Listed here are 10 crystals that contain oxygen together with their band gaps, as calculated in VASP 6.6.1 at the B3LYP level. All structures used here had previously been relaxed with LDA. No calculation is needed for the mean atomic mass, which is determined by the formula.

```
crystal,structure,band gap (eV),mean atomic mass (u)
NaPO3,R-3c,3.758,20
TiSiO4,Cmmm,2.990,23
ZrTiO4,Cmmm,3.966,34
SiGeSn2O8,C2/m,4.028,39
Zr2HfTiO8,Immm,4.466,45
GaInCu2O4,P2/m,2.605,47
PbTiO3,cubic perovskite,3.042,61
Ba2CuBrO2,R-3m,4.216,75
ZrHfTeSO2,P2_1,3.041,77
Cs4WTeO6,P3,3.862,78
```

The band gap is largest for Zr2HfTiO8, at 4.466 eV, and smallest for GaInCu2O4, at 2.605 eV. Knowing the band gap of a crystal in this set gives little indication of its mean atomic mass. TiSiO4 and PbTiO3 are well matched in band gap (2.990 eV, 3.042 eV) yet far apart in mean atomic mass (23 u, 61 u).